## Table of band gap, volume per atom and effective hole mass for crystals that contain gallium

Listed below are 16 crystals that contain gallium with their band gap, volume per atom and effective hole mass, as obtained from rSCAN calculations in VASP 6.6.1.

| crystal | band gap (eV) | volume per atom (Å³) | hole mass (mₑ) |
|---|---|---|---|
| AlGa2Sb3 (Imm2) | 0.816 | 29.1 | 0.106 |
| Al2GaIn2Sb5 (Cm) | 0.714 | 31.6 | 0.111 |
| GaAlSb2 (P-4m2) | 0.703 | 29.2 | 0.127 |
| Ga4As3P (Amm2) | 1.164 | 22.1 | 0.143 |
| Ga4As3P (Cm) | 1.184 | 22.1 | 0.144 |
| AlGa2As3 (Imm2) | 1.403 | 22.8 | 0.168 |
| GaInP2 (P-4m2) | 1.339 | 22.8 | 0.197 |
| Al2GaInP4 (R3m) | 1.529 | 21.6 | 0.323 |
| LiGaTe2 (I-42d) | 2.051 | 30.1 | 0.376 |
| AlGaIn2N4 (Pm) | 1.068 | 13.2 | 0.415 |
| LiGaSe2 (I-42d) | 2.651 | 23.3 | 0.485 |
| AlGa2N3 (I-4m2) | 2.941 | 11.0 | 0.517 |
| LiGaSeS (I2_12_12_1) | 3.107 | 21.5 | 0.577 |
| GaAlN2 (P3m1) | 3.421 | 10.9 | 0.697 |
| AlGaAg2O4 (C2/m) | 0.759 | 10.9 | 1.135 |
| VGaO4 (Cmmm) | 0.669 | 9.8 | 1.734 |

The largest volume per atom in the table is found for Al2GaIn2Sb5 (31.6 Å³), the smallest for VGaO4 (9.8 Å³). Crystals with a larger volume per atom tend to have a smaller effective hole mass. Against this tendency, the effective hole mass of LiGaTe2 (0.376 mₑ) is larger than that of Ga4As3P (Amm2) (0.143 mₑ), even though the volume per atom of LiGaTe2 (30.1 Å³) is larger than that of Ga4As3P (Amm2) (22.1 Å³). When the table is divided into the 3 crystals that contain antimony and the rest, mean values of the volume per atom of 30.0 Å³ and 18.6 Å³ are found.